Minimum direct gaps for a set of crystals that contain gallium

For 14 crystals that contain gallium, the table gives the minimum direct gaps as obtained from G0W0@PBEsol calculations carried out with VASP 6.6.1. The crystal structures used here had been relaxed beforehand with r2SCAN. The mean atomic mass in the table is not a result of the calculations but follows directly from the chemical formula.

```
crystal        structure  mean atomic mass (u)  minimum direct gap (eV)
Al5GaN6           P4/mmm                 24.06                     4.89
GaAlP2            Pmn2_1                 39.66                     2.27
Ga2InBN4            P3m1                 40.14                     1.76
GaN          zinc blende                 41.87                     2.92
AlGaAsP              R3m                 50.65                     2.05
GaCdS2Cl            P2/m                 56.34                     1.67
GaAlAs2             P3m1                 61.64                     1.74
GaAlAs2              R3m                 61.64                     1.70
Al3GaSbAs3           R3m                 62.15                     1.14
AlGa2As3           I-4m2                 65.20                     1.68
Al3GaSb2As2           Pm                 68.00                     0.96
GaAs         zinc blende                 72.32                     1.29
AlGaSbAs             R3m                 73.35                     1.07
AlGaIn2As4            Cm                 78.25                     0.87
```

Of the crystals listed, Al5GaN6 has the largest minimum direct gap, 4.89 eV, and AlGaIn2As4 the smallest, 0.87 eV. The minimum direct gap and the mean atomic mass run roughly against each other: a larger minimum direct gap usually comes with a lower mean atomic mass.

GaAlAs2 (P3m1) and GaCdS2Cl show that the rule can fail. The minimum direct gap is larger for GaAlAs2 (P3m1) (1.74 eV) than for GaCdS2Cl (1.67 eV), whereas the mean atomic mass is higher for GaAlAs2 (P3m1) (61.64 u) than for GaCdS2Cl (56.34 u). If we separate the 3 crystals that contain nitrogen from the others, their mean minimum direct gap is 3.19 eV against 1.49 eV.